### Crystals of space group I-42d compared by density, band gap, formation energy and lattice parameter a

Given: the density, band gap, formation energy and lattice parameter a of 12 crystals of space group I-42d, as calculated with PBE in CP2K 2026.2.

```
crystal	density (g/cm³)	band gap (eV)	formation energy (eV/atom)	a (Å)
MgSiP2	2.22	1.7	-0.4443	5.753
CdGeAs2	5.24	0.0	-0.1049	6.070
CdSnAs2	5.31	0.0	-0.1335	6.240
LiBS2	2.27	2.7	-0.8289	5.389
ZnSnSb2	5.36	0.0	-0.0572	6.412
MnCdTe2	5.16	1.6	-0.3691	6.489
SiSnC2	5.36	1.4	0.3433	4.759
LiGaSe2	4.02	1.9	-0.9243	5.919
SiPbC2	7.58	1.4	0.6408	4.897
CuInS2	4.57	0.0	-0.5370	5.597
CdSiAs2	4.83	0.4	-0.1314	5.994
AgBS2	4.62	2.2	-0.2569	5.504
```

The highest density belongs to SiPbC2, at 7.58 g/cm³, and the lowest density to MgSiP2, at 2.22 g/cm³. Crystals with a higher density mostly have a higher formation energy. LiGaSe2 and MgSiP2 go against it. Although the density of LiGaSe2 (4.02 g/cm³) is higher than that of MgSiP2 (2.22 g/cm³), its formation energy (-0.9243 eV/atom) is lower than the -0.4443 eV/atom of MgSiP2. The density grows at every step along CdSiAs2 4.83 g/cm³, CdGeAs2 5.24 g/cm³, CdSnAs2 5.31 g/cm³, where one element moves down its group.

Band gaps from PBE usually fall below measured ones.